We ran PET-OMAD-S calculations in UPET for 11 films that contain carbon. The table shows the resulting mean nearest-neighbour distance and surface energy.

| crystal | crystal structure | film | mean nearest-neighbour distance (Å) | surface energy (J/m²) |
|---|---|---|---|---|
| Si2CN4(100) | Aea2 | 5.5 Å | 1.465 | 1.3 |
| TiAlC2(10-10) | R-3m | 4.4 Å | 1.870 | 2.5 |
| TiSiC2(10-10) | P6_3mc | 8.4 Å | 1.903 | 2.0 |
| TaGeC2(10-10) | P6_3mc | 8.4 Å | 1.969 | 1.6 |
| Nb3VC2(11-20) | P3m1 | 7.7 Å | 2.063 | 3.1 |
| TiC(0001) | P6_3/mmc | 12.9 Å | 2.066 | 1.9 |
| Zr3MoC4(010) | C2/m | 6.5 Å | 2.099 | 3.0 |
| Zr3Ta2C5(100) | R-3m | 11.2 Å | 2.166 | 4.3 |
| GeSn3C2(11-20) | P3m1 | 7.6 Å | 2.223 | 0.9 |
| ZrHfC2(110) | P4/mmm | 6.9 Å | 2.259 | 1.9 |
| ScZr2C3(001) | I4/mmm | 6.9 Å | 2.261 | 1.7 |

We see no clear pattern between mean nearest-neighbour distance and surface energy in this set. The largest mean nearest-neighbour distance in the table belongs to ScZr2C3(001), at 2.261 Å. The smallest belongs to Si2CN4(100), at 1.465 Å.